Crystals of two elements: mean nearest-neighbour distance, density and formation energy

The table below lists the mean nearest-neighbour distance, density and formation energy of 12 crystals of two elements, calculated with PET-MAD-S 1.6 in UPET. Only the mean atomic mass stands apart from the calculated values, because it is determined by the formula.

| crystal | structure | mean nearest-neighbour distance (Å) | density (g/cm³) | formation energy (eV/atom) | mean atomic mass (u) |
|---|---|---|---|---|---|
| Si2C3 | R3m | 1.7315 | 3.18 | 0.4010 | 18 |
| Si9C | R3m | 2.2127 | 2.42 | 0.1878 | 26 |
| Si9Ge7 | P3m1 | 2.3915 | 3.71 | 0.0235 | 48 |
| AgAu3 | I4/mmm | 2.9224 | 16.37 | −0.0258 | 175 |
| Al3Cu | C2/m | 2.6381 | 4.11 | −0.0616 | 36 |
| TiSi | CsCl type | 2.6648 | 4.33 | −0.3400 | 38 |
| K3Bi | P6_3/mmc | 3.5754 | 3.12 | −0.4365 | 82 |
| PdSn | Pnma | 2.6719 | 9.55 | −0.4996 | 113 |
| YGe2 | P6/mmm | 2.7226 | 6.06 | −0.5521 | 78 |
| YSi | Cmcm | 2.7203 | 4.47 | −0.9150 | 58 |
| K2Se3 | Cmc2_1 | 2.7622 | 3.36 | −0.9693 | 63 |
| BaF2 | fluorite | 2.6803 | 4.91 | −4.2262 | 58 |

In the table, K3Bi has the largest mean nearest-neighbour distance and Si2C3 the smallest, with values of 3.5754 Å and 1.7315 Å respectively. In most cases, a crystal with a higher mean atomic mass also has a larger mean nearest-neighbour distance, though this should be read as a tendency rather than a strict rule. PdSn is one case that doesn't fit. Its mean atomic mass of 113 u is higher than the 63 u of K2Se3. Its mean nearest-neighbour distance of 2.6719 Å is smaller than the 2.7622 Å of K2Se3.